Computed band gaps for a set of crystals that contain nitrogen

This entry collects the band gaps of 10 crystals that contain nitrogen. The values are results of SCAN calculations performed with VASP. The crystal structures had previously been relaxed with PBE, and these calculations were made on the relaxed structures. Unlike the other columns, the mean atomic mass requires no calculation, being fixed by the formula.

```
crystal     structure  mean atomic mass (u)  band gap (eV)
Y2ScInN4          R3m                 49.20            1.3
ScAlN2           P3m1                 24.99            3.6
ZrSi3Ge2N8         Pm                 30.91            2.7
LiZnN        P4_2/mmc                 28.78            0.2
Al2GaInN4          Cm                 36.82            2.0
TaCrN2           P3m1                 65.24            0.0
Si3N4            P31c                 20.04            5.3
AgGeN          P6_3mc                 64.84            0.0
Mn2Cd2N          Cmmm                 69.74            0.0
La2PN          P4/mmm                 80.70            0.0
```

Taken as a whole, the table shows a lower mean atomic mass for crystals whose band gap is larger. An exception is found in Al2GaInN4 and LiZnN. The band gap of Al2GaInN4 is larger (2.0 eV against 0.2 eV), but its mean atomic mass, at 36.82 u, is higher than that of LiZnN, at 28.78 u.